## Calculated mean nearest-neighbour distance, density and minimum direct gap for crystals that contain oxygen

For 13 crystals that contain oxygen, we calculated the mean nearest-neighbour distance, density and minimum direct gap with PBEsol, using VASP. The results are collected in the table that follows.

| crystal | mean nearest-neighbour distance (Å) | density (g/cm³) | minimum direct gap (eV) |
|---|---|---|---|
| HfZnO3 (R-3) | 2.0280 | 8.50 | 4.2 |
| RbPb2IO6 (Fm-3m) | 2.1723 | 7.46 | 2.0 |
| HfTiGe2O8 (Immm) | 1.9278 | 6.62 | 1.5 |
| MgCdSnO3 (P3m1) | 2.1238 | 5.49 | 0.7 |
| Ba2CaTi3O9 (P4/mmm) | 2.1147 | 5.46 | 2.0 |
| Ba2LiAlO4 (P4/mmm) | 2.0636 | 5.24 | 1.9 |
| AlCuO2 (Pna2_1) | 1.8207 | 4.66 | 0.6 |
| Cs6CuAgO2 (P-6m2) | 3.0163 | 4.38 | 1.5 |
| Ti3SiO8 (Cmmm) | 1.8577 | 4.27 | 1.5 |
| TaNb2SbO10 (P4mm) | 1.9014 | 4.12 | 1.0 |
| Ca3MgO4 (P4/mmm) | 2.2334 | 3.40 | 3.7 |
| Na2PHO4 (P2_1) | 1.5943 | 2.58 | 5.0 |
| CO2 (P6_3/mmc) | 1.3664 | 2.32 | 3.9 |

Among these crystals, no consistent link between the density and the minimum direct gap stands out.